**Computed minimum direct gap, density and formation energy of selected crystals that contain boron**

This table lists the minimum direct gap, density and formation energy of 12 crystals that contain boron, calculated with PBEsol in the unnamed plane-wave code. Mean atomic masses are derived from the formulas and do not depend on the calculations.

| crystal | mean atomic mass (u) | minimum direct gap (eV) | density (g/cm³) | formation energy (eV/atom) |
|---|---|---|---|---|
| AlBO3 (R-3c) | 17 | 5.92 | 3.587 | −2.788 |
| ScBN2 (P3m1) | 21 | 2.07 | 3.576 | −0.863 |
| YAl2BO6 (R32) | 25 | 3.60 | 4.388 | −2.716 |
| AlGa2BN4 (P3m1) | 29 | 2.86 | 4.936 | −0.728 |
| LaAl2BO6 (R32) | 30 | 3.11 | 5.000 | −2.656 |
| AlGa4BN6 (P3m1) | 33 | 2.43 | 5.367 | −0.661 |
| AlIn2BP4 (Cm) | 49 | 0.20 | 4.033 | −0.108 |
| B3Sb2P (P3m1) | 51 | 0.99 | 5.417 | 0.228 |
| B2SbAs (Pmm2) | 55 | 0.58 | 5.801 | 0.220 |
| AlInBAs3 (Imm2) | 63 | 0.18 | 4.964 | 0.012 |
| Al2GaBSb2As2 (Cm) | 66 | 0.15 | 4.787 | −0.044 |
| Ba3B2As4 (P2_12_12_1) | 81 | 1.40 | 4.483 | −0.564 |

Of the crystals listed, AlBO3 has the largest minimum direct gap (5.92 eV) and Al2GaBSb2As2 the smallest (0.15 eV). As a tendency, the minimum direct gap is smaller for crystals whose formation energy is higher. B3Sb2P and Al2GaBSb2As2 run against the tendency: with a formation energy of 0.228 eV/atom against −0.044 eV/atom, B3Sb2P has the higher formation energy, whereas its minimum direct gap, 0.99 eV against 0.15 eV, is larger. The 3 crystals that contain oxygen have a mean minimum direct gap of 4.21 eV, compared with 1.21 eV for the others. These calculations do not indicate which of the crystals can actually be made. Some of the entries exist only on paper.